Density of states near the Fermi level and maximum atomic spin moment in films that contain silicon

The values in the following table are the density of states near the Fermi level and maximum atomic spin moment of 7 films that contain silicon. I obtained them from BLYP calculations carried out in SIESTA 5.4.2. Before these calculations I relaxed the crystal structures with a different method, PBEsol.

| crystal | crystal structure | film | DOS within 0.2 eV of the Fermi level (states/eV per atom) | max. spin moment of an atom (μB) |
|---|---|---|---|---|
| MnCoSi(100) | Pnma | 8.4 Å | 0.78 | 3.49 |
| MnSi(001) | P2_13 | 6.7 Å | 0.57 | 2.84 |
| FeCoSi(110) | – | 8 Å, Fe at the surface | 0.88 | 2.71 |
| Fe3Si(110) | Fm-3m | 3.9 Å | 1.08 | 2.65 |
| VSi2(0001) | P6_422 | 8.4 Å | 0.62 | 1.13 |
| NiMoSi(110) | half-Heusler | 9.8 Å | 1.22 | 0.72 |
| CoCuSi(110) | – | 8 Å, Cu at the surface | 0.76 | 0.13 |

The density of states near the Fermi level does not follow the maximum atomic spin moment in any clear way here. The maximum atomic spin moment ranges from 0.13 μB for CoCuSi(110) to 3.49 μB for MnCoSi(100).